## Maximum gap near the Fermi level and maximum atomic spin moment of indium-doped crystals

This covers 10 indium-doped crystals. For each one the table gives maximum gap near the Fermi level and maximum atomic spin moment, calculated with HSE06 in VASP. I didn't relax the structures with the method used here. They had been relaxed with r2SCAN beforehand.

```
crystal    crystal structure                             defect  max. gap near the Fermi level (eV)  max. spin moment of an atom (μB)
Sr3Ti2O7              I4/mmm         In-doped, cell of 48 atoms                                 3.0                               0.3
SiGe5N8                  I-4         In-doped, cell of 28 atoms                                 2.0                               0.5
ZrHfO4                  Pban         In-doped, cell of 24 atoms                                 5.2                               0.1
GeSnO4                 I-4m2         In-doped, cell of 30 atoms                                 2.4                               0.2
MgSiO3                   R-3         In-doped, cell of 40 atoms                                 6.3                               0.1
Mg2SeS                   R3m         In-doped, cell of 28 atoms                                 2.1                               0.3
SnO2                       –  In-doped, sheet, cell of 36 atoms                                 3.5                               0.1
Ge2N2O                Cmc2_1         In-doped, cell of 40 atoms                                 3.2                               0.5
ZrGeO4                I4_1/a         In-doped, cell of 24 atoms                                 5.1                               0.2
La2MgGeO6                R-3         In-doped, cell of 40 atoms                                 5.7                               0.1
```

The maximum gap near the Fermi level ranges from 2.0 eV for In-doped SiGe5N8 to 6.3 eV for In-doped MgSiO3. Maximum atomic spin moment and maximum gap near the Fermi level tend to go opposite ways. Where the maximum atomic spin moment is larger, the maximum gap near the Fermi level is usually smaller. The trend breaks for In-doped Ge2N2O and In-doped GeSnO4. Their maximum atomic spin moments are 0.5 μB and 0.2 μB, their maximum gaps near the Fermi level 3.2 eV and 2.4 eV. So In-doped Ge2N2O has the larger maximum atomic spin moment but a larger maximum gap near the Fermi level.